## Mean nearest-neighbour distance and density of crystals with the rock-salt structure from calculation

We calculated the mean nearest-neighbour distance and density of 9 crystals with the rock-salt structure with PET-OMat-S+D3(BJ) in UPET. The results are collected in the table. Mean atomic masses are obtained from the chemical formula, not from the calculations.

```
crystal  mean nearest-neighbour distance (Å)  density (g/cm³)  mean atomic mass (u)
MgTe                                    2.94            4.963                 75.95
BaS                                     3.19            4.314                 84.70
NaI                                     3.18            3.859                 74.95
CsBr                                    3.64            3.671                106.41
NaBr                                    2.95            3.338                 51.45
NaF                                     2.31            2.823                 20.99
KBr                                     3.28            2.788                 59.50
LiF                                     2.00            2.712                 12.97
CaS                                     2.82            2.669                 36.07
```

As a tendency, the mean nearest-neighbour distance is larger for the crystals with a higher mean atomic mass. MgTe does not follow this tendency: its mean atomic mass is higher than that of KBr (75.95 u compared with 59.50 u), yet its mean nearest-neighbour distance is smaller (2.94 Å compared with 3.28 Å). Of the crystals listed, CsBr has the largest mean nearest-neighbour distance (3.64 Å) and LiF the smallest (2.00 Å).